### Calculated lattice parameter c, effective electron mass and mean nearest-neighbour distance of crystals of space group P2_1/m

Below, 8 crystals of space group P2_1/m are compared by their lattice parameter c, effective electron mass and mean nearest-neighbour distance. Every entry is a calculated result, obtained with PBEsol in SIESTA.

\begin{tabular}{lrrr}
\hline
crystal & c (Å) & electron mass (mₑ) & mean nearest-neighbour distance (Å) \\
\hline
LuScO3 & 6.3422 & 1.1 & 2.09 \\
Li4H3ClO3 & 6.1624 & 0.6 & 1.46 \\
Ba2GeSe2S2 & 9.0808 & 0.5 & 2.53 \\
HfSn2N4 & 8.9207 & 0.3 & 2.07 \\
Li4H3BrO3 & 6.4387 & 0.5 & 1.47 \\
Ge2SiN4 & 7.9549 & 0.4 & 1.79 \\
Cs2ZnCl4 & 9.7243 & 0.4 & 2.61 \\
PbSO3 & 6.3024 & 0.7 & 1.78 \\
\hline
\end{tabular}

The effective electron mass ranges from 0.3 mₑ for HfSn2N4 to 1.1 mₑ for LuScO3. Crystals with a larger lattice parameter c tend to have a smaller effective electron mass.

The tendency does not hold for LuScO3 and Li4H3ClO3: LuScO3 has the larger lattice parameter c, 6.3422 Å against 6.1624 Å, but a larger effective electron mass, 1.1 mₑ against 0.6 mₑ. The lattice parameter c hardly separates LuScO3 (6.3422 Å) from Li4H3BrO3 (6.4387 Å). The effective electron mass does, with 1.1 mₑ against 0.5 mₑ. The mean effective electron mass is 0.7 mₑ for the 4 crystals that contain oxygen. It is 0.4 mₑ for all other crystals in the table.